## Calculated maximum zone-centre phonon frequency without LO shift, volume per atom and minimum optical phonon frequency of crystals of three elements

All values in the table are calculated. They cover the maximum zone-centre phonon frequency without LO shift, volume per atom and minimum optical phonon frequency of 8 crystals of three elements and come from rigid-ion Morse runs in LAMMPS.

| crystal | max. phonon at Γ, no LO shift (cm⁻¹) | volume per atom (Å³) | min. optical phonon at Γ (cm⁻¹) |
|---|---|---|---|
| CaZn3O4 (R-3m) | 690.5 | 10.11 | 104 |
| Mg5Zn2O7 (I4/mmm) | 697.5 | 9.39 | 90 |
| LiScO2 (P-6m2) | 749.7 | 11.50 | 288 |
| SrZrO3 (cubic perovskite) | 872.1 | 14.38 | 93 |
| Mg2GeO4 (I-42d) | 872.8 | 12.36 | 117 |
| Mg2GeO4 (P-3m1) | 882.6 | 11.40 | 48 |
| AlCuO2 (P6_3/mmc) | 978.9 | 9.84 | −83 |
| Si3SnO8 (Immm) | 1051.3 | 9.25 | −207 |

- SrZrO3 has the largest volume per atom in the table (14.38 Å³), and Si3SnO8 the smallest volume per atom (9.25 Å³).
- The minimum optical phonon frequency generally follows the volume per atom: where one is larger, the other is usually higher.
- One exception is SrZrO3, whose volume per atom of 14.38 Å³ is larger than the 11.50 Å³ of LiScO2, whilst its minimum optical phonon frequency, 93 cm⁻¹, is lower than 288 cm⁻¹.
- Mg5Zn2O7 and Si3SnO8 have nearly the same volume per atom (9.39 Å³ and 9.25 Å³) but clearly different minimum optical phonon frequencies (90 cm⁻¹ and −207 cm⁻¹).

The phonon frequencies below give imaginary modes as negative values. Such a mode means the structure cannot be stable in this form.